The table below lists the electronic permittivity and band gap of 7 crystals of space group R3m that contain nitrogen. All values were calculated with r2SCAN in the unnamed plane-wave code. We did not relax the structures again. They had already been relaxed with PBEsol.

```
crystal,electronic relative permittivity,band gap (eV)
Ge2SiN4,5.83,2.478
ScAlN2,5.44,3.475
Si2GeN4,5.35,3.147
GaAlN2,4.81,3.196
SiGe4SnN8,6.27,2.034
Ge2SnN4,6.92,1.392
HfSi2N4,6.58,2.771
```

The largest band gap in the table belongs to ScAlN2, with 3.475 eV, and the smallest band gap to Ge2SnN4, with 1.392 eV. In most cases, a larger band gap goes together with a lower electronic permittivity. ScAlN2 is an exception to this trend: its band gap is larger than that of Si2GeN4 (3.475 eV against 3.147 eV), yet its electronic permittivity is higher (5.44 against 5.35). The mean band gap is 2.263 eV for the 4 crystals that contain germanium and 3.147 eV for all other entries.